### Crystals of two elements and their product of resistivity and mean free path and Drude plasma energy

We ran LDA calculations in SIESTA on 7 crystals of two elements, and what you see in the table are the resulting product of resistivity and mean free path and Drude plasma energy. Before these calculations, the crystal structures had already been relaxed with PBEsol. The mean atomic mass isn't something we calculated. It follows directly from the formula.

```json
[
  {"crystal": "HfF2", "structure": "I4/mmm", "resistivity × mean free path (×10⁻¹⁶ Ω m²)": 10.76, "mean atomic mass (u)": 72.2, "Drude plasma energy (eV)": 4.43},
  {"crystal": "LiCu", "structure": "P4/mmm", "resistivity × mean free path (×10⁻¹⁶ Ω m²)": 8.18, "mean atomic mass (u)": 35.2, "Drude plasma energy (eV)": 7.77},
  {"crystal": "HfCl2", "structure": "fluorite", "resistivity × mean free path (×10⁻¹⁶ Ω m²)": 12.01, "mean atomic mass (u)": 83.1, "Drude plasma energy (eV)": 3.10},
  {"crystal": "Na2Li", "structure": "Cmcm", "resistivity × mean free path (×10⁻¹⁶ Ω m²)": 13.51, "mean atomic mass (u)": 17.6, "Drude plasma energy (eV)": 5.83},
  {"crystal": "PtRh", "structure": "P4/mmm", "resistivity × mean free path (×10⁻¹⁶ Ω m²)": 3.21, "mean atomic mass (u)": 149.0, "Drude plasma energy (eV)": 9.19},
  {"crystal": "ZrC", "structure": "rock salt", "resistivity × mean free path (×10⁻¹⁶ Ω m²)": 30.29, "mean atomic mass (u)": 51.6, "Drude plasma energy (eV)": 3.23},
  {"crystal": "ZnTl3", "structure": "Imm2", "resistivity × mean free path (×10⁻¹⁶ Ω m²)": 11.63, "mean atomic mass (u)": 169.6, "Drude plasma energy (eV)": 6.88}
]
```

Among these crystals, PtRh has the highest Drude plasma energy, 9.19 eV, while HfCl2 has the lowest, 3.10 eV. If you sort by Drude plasma energy, the product of resistivity and mean free path mostly goes down, so a higher Drude plasma energy tends to come with a smaller product of resistivity and mean free path. Not every crystal fits, though. Na2Li has a Drude plasma energy of 5.83 eV against 4.43 eV for HfF2, but its product of resistivity and mean free path, at 13.51 ×10⁻¹⁶ Ω m², is larger than the 10.76 ×10⁻¹⁶ Ω m² of HfF2.